Calculations with r2SCAN, carried out in VASP 6.6.1, provide the electron affinity and ionisation energy of the 13 films with (010) faces listed in the table below. The calculations were performed on crystal structures that had first been relaxed with PBEsol.

| crystal | crystal structure | film | electron affinity (eV) | ionisation energy (eV) |
|---|---|---|---|---|
| TaNbP2(010) | Pc | 14.1 Å | 3.898 | 4.0 |
| SnPb2S3(010) | Immm | 8.8 Å | 3.378 | 4.2 |
| Ge2SnTe2Se(010) | Cm | 4.2 Å | 3.924 | 4.6 |
| MgSnO2(010) | P2_1/m | 5.3 Å | 2.935 | 4.7 |
| Pb3TeSe2(010) | P2_1/m | 8.8 Å | 3.683 | 4.9 |
| Al2GaIn3As3P3(010) | Cm | 12.3 Å | 4.032 | 5.5 |
| MgZn2CdO4(010) | Amm2 | 7.9 Å | 5.623 | 5.7 |
| MgCd3Ge4N8(010) | – | 14 Å, Mg at the surface | 4.232 | 5.7 |
| Al3Ga2AsP4(010) | Cm | 7.8 Å | 4.248 | 5.8 |
| MgSiP2(010) | Pna2_1 | 12.1 Å | 3.930 | 5.9 |
| Si2GeN4(010) | P2_1/m | 4.4 Å | 5.124 | 6.1 |
| KClO3(010) | – | 8 Å, O at the surface | 1.388 | 7.0 |
| LuTaO4(010) | P2/c | 5.4 Å | 2.906 | 8.1 |

For the crystals considered here, the electron affinity and the ionisation energy vary largely independently of each other. Averaged over the 3 crystals that contain tin, the ionisation energy is 4.5 eV. For the others, the mean is 5.9 eV.